The formation energy, elastic constant C33, elastic constant C13 and density shown here were calculated for 13 crystals of space group P-3m1 with MACE 0.3.16 at the MACE-MPA-0 level.

```
crystal      formation energy (eV/atom)  C33 (GPa)  C13 (GPa)  density (g/cm³)
Rb4AuIrC4                         0.028     268.38       5.99              4.8
BaCu2GeO4                        -1.129     203.34      52.95              4.9
Ti4In2BO                         -0.888     247.09      91.72              6.1
Zn3Te2Se                         -0.271      91.46      38.07              6.6
TiNb2CN2                         -1.104     449.38     219.12              7.1
CoNiTe4                          -0.248      47.76      27.99              7.4
CoCu2Ag3Sn6                       0.025      89.55      47.23              8.0
TaMnP2                           -0.685     260.19     132.99              8.8
TiNb2Ru3                         -0.364     258.83     163.17              9.5
HfNbC2                           -0.328     499.46     160.73              9.8
NiRu2                             0.143     402.06     120.08             11.0
TaNb2Ru9                         -0.141     431.32     165.56             11.7
NiRuBi2                           0.127     131.34      77.51             11.9
```

HfNbC2 has the highest elastic constant C33 in the table (499.46 GPa), and CoNiTe4 has the lowest elastic constant C33 (47.76 GPa). Elastic constant C33 and elastic constant C13 mostly change together, with higher elastic constants C33 going along with higher elastic constants C13. The trend does not always hold. Rb4AuIrC4 has a higher elastic constant C33 than NiRuBi2 (268.38 GPa against 131.34 GPa), yet its elastic constant C13 is lower: 5.99 GPa compared with 77.51 GPa. NiRu2 and TiNb2Ru3 also run against the trend. The elastic constant C33 of NiRu2 is higher (402.06 GPa against 258.83 GPa), but the elastic constant C13 of NiRu2, 120.08 GPa, is lower than the 163.17 GPa found for TiNb2Ru3. The 4 crystals that contain niobium have a mean elastic constant C33 of 409.75 GPa, the others one of 193.46 GPa.